Computed volume per atom and formation energy for crystals that contain platinum

Listed below are 8 crystals that contain platinum together with their volume per atom and formation energy. These values were obtained from PET-MAD-S 1.6 calculations in UPET.

```json
[
  {"crystal": "Cs2Pt3S4", "structure": "Fmmm", "volume per atom (Å³)": 27.561, "formation energy (eV/atom)": -0.922},
  {"crystal": "PtGe", "structure": "P-3m1", "volume per atom (Å³)": 20.205, "formation energy (eV/atom)": -0.145},
  {"crystal": "Al2Pt", "structure": "I4/mcm", "volume per atom (Å³)": 16.166, "formation energy (eV/atom)": -0.763},
  {"crystal": "PtSi", "structure": "rock salt", "volume per atom (Å³)": 15.771, "formation energy (eV/atom)": -0.317},
  {"crystal": "Al2CuPt", "structure": "P3m1", "volume per atom (Å³)": 14.516, "formation energy (eV/atom)": -0.285},
  {"crystal": "PtRu3", "structure": "Imm2", "volume per atom (Å³)": 13.927, "formation energy (eV/atom)": 0.042},
  {"crystal": "PtRu7", "structure": "Fmm2", "volume per atom (Å³)": 13.716, "formation energy (eV/atom)": 0.009},
  {"crystal": "PtSi2SnC2", "structure": "P3m1", "volume per atom (Å³)": 13.658, "formation energy (eV/atom)": -0.076}
]
```

The volume per atom tends to decrease as the formation energy increases. Crystals whose formation energy is higher mostly show a smaller volume per atom. The tendency is not followed by PtGe and PtSi. Here PtGe has the higher formation energy, −0.145 eV/atom compared with −0.317 eV/atom, while its volume per atom of 20.205 Å³ is larger than the value of 15.771 Å³ for PtSi. The largest volume per atom in the table belongs to Cs2Pt3S4 (27.561 Å³). The smallest belongs to PtSi2SnC2 (13.658 Å³).